The following table contains the volume per atom and maximum atomic spin moment of 11 crystals of three elements. These values were obtained by calculation with PBE, run in VASP. No calculation was needed for the mean atomic mass, which was derived from the formula of each crystal.

```
crystal             volume per atom (Å³)  mean atomic mass (u)  max. spin moment of an atom (μB)
NiB2C2 (Pnnm)                       8.27                  20.9                              0.00
YCrB4 (Pbam)                        9.75                  30.7                              1.03
TiVO4 (I-4m2)                      11.35                  27.1                              0.98
V3Mn3B (Fd-3m)                     11.65                  46.9                              1.15
V5Ga2As (Pbam)                     14.01                  58.6                              0.00
Ta3Ga6Co2 (Pmmn)                   14.93                  98.1                              0.00
Cr2Rh3Sb (P-3m1)                   15.16                  89.1                              3.17
YGa2Fe3 (P6/mmm)                   15.51                  66.0                              2.05
Ti6Fe16Sn7 (Fm-3m)                 16.08                  69.4                              2.21
Ca3VAl5 (P6_3/mmc)                 22.67                  34.0                              2.35
LiGdHg2 (Heusler)                  23.24                 141.3                              6.83
```

On the whole, where the maximum atomic spin moment was larger, the volume per atom was larger too. One exception was YCrB4, whose maximum atomic spin moment of 1.03 μB was larger than the 0.00 μB of V5Ga2As, while its volume per atom, 9.75 Å³, was smaller than that of V5Ga2As, 14.01 Å³.